The following data cover 10 films that contain hafnium. For each, the table gives the work function and density of states near the Fermi level, calculated with revPBE in SIESTA. The crystal structures were relaxed beforehand with PBEsol, a different method from the one used for the values here.

| crystal | crystal structure | film | work function (eV) | DOS within 0.2 eV of the Fermi level (states/eV per atom) |
|---|---|---|---|---|
| HfTi3(100) | Imm2 | 4.5 Å | 2.574 | 1.70 |
| Hf3TiN2(010) | Amm2 | 11.2 Å | 2.945 | 0.76 |
| Hf6Al2CN(110) | C2/m | 12.7 Å | 2.708 | 0.73 |
| HfTiN(100) | Cmmm | 10.4 Å | 2.860 | 0.65 |
| ZrHfN2(11-20) | P-6m2 | 4.7 Å | 3.022 | 0.64 |
| HfTiSi2(100) | – | 7 Å, Ti at the surface | 3.396 | 0.58 |
| Hf4CN3(11-20) | R-3m | 8.0 Å | 2.677 | 0.46 |
| HfMoN2(11-20) | P-6m2 | 8.8 Å | 3.525 | 0.44 |
| HfCuGe(001) | I4/mmm | 20.0 Å | 2.985 | 0.36 |
| HfTa2C3(10-10) | P-3m1 | 11.0 Å | 3.950 | 0.28 |

The density of states near the Fermi level ranges from 0.28 states/eV per atom for HfTa2C3(10-10) to 1.70 states/eV per atom for HfTi3(100). As a rule, crystals with a larger work function have a lower density of states near the Fermi level, though the tendency is not strict. Hf3TiN2(010) and Hf4CN3(11-20) show an exception. The work function is larger for Hf3TiN2(010) (2.945 eV, against 2.677 eV for Hf4CN3(11-20)), yet the density of states near the Fermi level of Hf3TiN2(010) is higher: 0.76 states/eV per atom against 0.46 states/eV per atom. A mean density of states near the Fermi level of 0.92 states/eV per atom is found for the 4 crystals that contain titanium, against 0.48 states/eV per atom for all other crystals in the table.